For 8 crystals that contain oxygen, the band gap, density and volume per atom were calculated with r2SCAN+D4, using the unnamed code, and the results are collected in the table. Mean atomic masses were worked out from the formulas and do not depend on the method of calculation.

\begin{tabular}{lrrrr}
\hline
crystal & mean atomic mass (u) & band gap (eV) & density (g/cm³) & volume per atom (Å³) \\
\hline
SiO2 (P4\_12\_12) & 20.03 & 6.4 & 2.43 & 13.7 \\
Cu8Se3O (F-43m) & 63.44 & 1.5 & 5.22 & 20.2 \\
ZnO2 (Pa-3) & 32.46 & 2.9 & 5.64 & 9.6 \\
NaAl3Ag2O6 (C2/m) & 34.64 & 2.0 & 5.71 & 10.1 \\
Al2GaInO6 (R3) & 33.45 & 4.1 & 5.73 & 9.7 \\
CdO2 (Pa-3) & 48.14 & 1.9 & 6.45 & 12.4 \\
HgO2 (Pa-3) & 77.53 & 0.0 & 9.43 & 13.6 \\
AgAuO (Cmme) & 106.95 & 0.8 & 10.21 & 17.4 \\
\hline
\end{tabular}

No crystal here exceeds SiO2 in band gap, which reaches 6.4 eV, and none falls below HgO2, which comes to 0.0 eV. In most pairs of crystals, the one with the higher mean atomic mass has the smaller band gap. Al2GaInO6 and ZnO2 go against this tendency: Al2GaInO6 has the higher mean atomic mass (33.45 u against 32.46 u), yet its band gap is larger, 4.1 eV against 2.9 eV. Moving one element down its group gives the series ZnO2 2.9 eV, CdO2 1.9 eV, HgO2 0.0 eV, and the band gap falls throughout.